In this experiment the density of states near the Fermi level, volume per atom, density and formation energy of 9 crystals that contain silver were computed with PBEsol, and VASP 6.6.1 was used for all runs. The table collects the results.

```
crystal     structure  DOS within 0.2 eV of the Fermi level (states/eV per atom)  volume per atom (Å³)  density (g/cm³)  formation energy (eV/atom)
Zn3Ag3GeSn         Pm                                                      0.287                17.214             8.57                        0.07
Al2NiAg          R-3m                                                      0.373                14.164             6.46                       -0.25
Ag2Sb          P4/nmm                                                      0.357                20.209             9.24                        0.02
Ag3H2S           Immm                                                      0.133                13.514             7.32                        0.18
Li3Nd2Ag         R-3m                                                      2.737                22.106             5.22                        0.01
Al3CoAg          P3m1                                                      0.267                15.111             5.44                       -0.31
AgSn2As2         R-3m                                                      0.352                22.833             7.20                        0.01
CuAg        CsCl type                                                      0.305                14.034            10.14                        0.11
Cu5AgPtIr        Pmm2                                                      0.473                12.867            13.11                        0.04
```

The formation energy spans from -0.31 eV/atom for Al3CoAg to 0.18 eV/atom for Ag3H2S. As a rule, where the density is higher, the formation energy is higher too. Cu5AgPtIr and Ag3H2S go against this tendency: Cu5AgPtIr has the higher density (13.11 g/cm³ against 7.32 g/cm³), yet its formation energy is lower, 0.04 eV/atom against 0.18 eV/atom.